**Table of band gaps for crystals that contain gallium**

We calculated the band gaps of 10 crystals that contain gallium. The method was PBE+D3(BJ), and the program was SIESTA 5.4.2. The results are in the table. The mean atomic mass came from the formula alone, not from the calculations.

\begin{tabular}{lrrr}
\hline
crystal & structure & band gap (eV) & mean atomic mass (u) \\
\hline
AlGaO3 & Cm & 3.002 & 28.9 \\
GaB2P3 & Cmc2\_1 & 0.266 & 30.7 \\
LuAl2GaO6 & C2/m & 3.245 & 39.5 \\
GaAlP2 & P3m1 & 1.515 & 39.7 \\
GaS & P-6m2 & 1.582 & 50.9 \\
GaInS2 & P-6m2 & 1.087 & 62.2 \\
GaInSe2 & P-6m2 & 0.511 & 85.6 \\
GaIn4Sb3P2 & R3m & 0.000 & 95.6 \\
Ga3In3Sb4As2 & Cm & 0.000 & 99.2 \\
GaInTe2 & P-6m2 & 0.192 & 109.9 \\
\hline
\end{tabular}

The series GaInS2 1.087 eV, GaInSe2 0.511 eV, GaInTe2 0.192 eV replaced one element by the next in its group. Each step lowered the band gap. We saw a tendency in the table. Where the band gap was larger, the mean atomic mass was mostly lower. Compare GaS with GaB2P3. The band gap of GaS was 1.582 eV, that of GaB2P3 was 0.266 eV. The mean atomic mass came to 50.9 u and 30.7 u. So the mean atomic mass of GaS was higher, against the tendency. The 3 crystals that contain aluminium had a mean band gap of 2.587 eV. The others averaged 0.520 eV.

With PBE+D3(BJ), calculated band gaps usually come out below measured values. A calculation of this kind says nothing on whether a crystal can be made. Some of these are known only on paper.